Formation energies for a set of crystals of space group P-4m2

The table below lists the formation energies of 11 crystals of space group P-4m2, as calculated with r2SCAN in GPAW 26.7.0. Unlike the other columns, the mean atomic mass is obtained from the formula alone and was not calculated.

| crystal | formation energy (eV/atom) | mean atomic mass (u) |
|---|---|---|
| HfGeO4 | -2.509 | 52.5 |
| In2BiP | -0.151 | 117.4 |
| CaAlIn | -0.396 | 60.6 |
| Ca3Zr3In2C2 | -0.396 | 64.8 |
| Li4AgAuSb2 | -0.534 | 72.0 |
| Mo8N5 | -0.315 | 64.4 |
| Ba3Zr3In2C2 | 0.027 | 93.9 |
| ZnBeS2 | -1.095 | 34.6 |
| Sr3Zr3In2C2 | -0.167 | 79.0 |
| InBSb2 | 0.299 | 92.3 |
| Ca3LaSi8 | -0.480 | 40.3 |

A tendency can be seen in the table: where the mean atomic mass is higher, the formation energy is usually higher too. An exception to this is found in Li4AgAuSb2 and CaAlIn. The mean atomic mass of Li4AgAuSb2 is higher (72.0 u against 60.6 u), yet its formation energy is lower, at -0.534 eV/atom compared with -0.396 eV/atom.

The same is observed for In2BiP relative to InBSb2: with 117.4 u against 92.3 u, the mean atomic mass of In2BiP is higher, and yet its formation energy is lower, at -0.151 eV/atom compared with 0.299 eV/atom. The 6 crystals that contain indium have a mean formation energy of -0.131 eV/atom, whereas the mean for the others is -0.987 eV/atom.